**Crystals that contain indium: elastic constant C12 and estimated Vickers hardness**

This memo reports elastic constant C12 and estimated Vickers hardness for 8 crystals that contain indium. All values come from PBEsol calculations in the unnamed code.

```
crystal             C12 (GPa)  estimated Vickers hardness (GPa)
InAlN2 (P3m1)          109.50                              10.9
Al2In4PN5 (P3m1)        87.74                               8.0
GaInAs2 (P3m1)          41.92                               4.7
Al2InSbAs2 (P3m1)       37.38                               4.3
AlGa3In2Sb6 (P3m1)      33.11                               3.8
In6Sb3As2P (P3m1)       32.72                               3.6
AlGaIn2Sb4 (R3m)        31.91                               3.6
GaIn2SbAs2 (I-4m2)      26.82                               3.9
```

A higher elastic constant C12 usually goes with a higher estimated Vickers hardness in this set. In6Sb3As2P and GaIn2SbAs2 go the other way. In6Sb3As2P has the higher elastic constant C12, 32.72 GPa against 26.82 GPa, and still its estimated Vickers hardness is lower, 3.6 GPa against 3.9 GPa. The 5 crystals that contain antimony have a mean elastic constant C12 of 32.39 GPa, the others 79.72 GPa.